Crystals of space group Cm, calculated band gaps

Calculations with HSE06 in VASP were carried out for 7 crystals of space group Cm. The table lists the resulting band gaps. The geometries used were taken from prior relaxations with PBEsol. Unlike the other columns, the mean atomic mass came directly from the composition. The results said nothing about whether all of these crystals could be made. Several were purely hypothetical.

| crystal | band gap (eV) | mean atomic mass (u) |
|---|---|---|
| Zn10TeSe8S | 2.095 | 72.3 |
| YSc2AlN4 | 1.384 | 32.7 |
| ZrTi2Pb3O9 | 3.386 | 63.5 |
| Li4La4Si5Ge | 0.000 | 56.9 |
| Al3In3Sb4As2 | 0.745 | 88.5 |
| Cd5HgTe5Se | 1.151 | 123.3 |
| AlGa3Bi2SbP | 0.342 | 100.9 |

The largest band gap in the table belonged to ZrTi2Pb3O9, at 3.386 eV, and the smallest to Li4La4Si5Ge, at 0.000 eV. Sorting the entries by band gap did not bring any order into the mean atomic mass.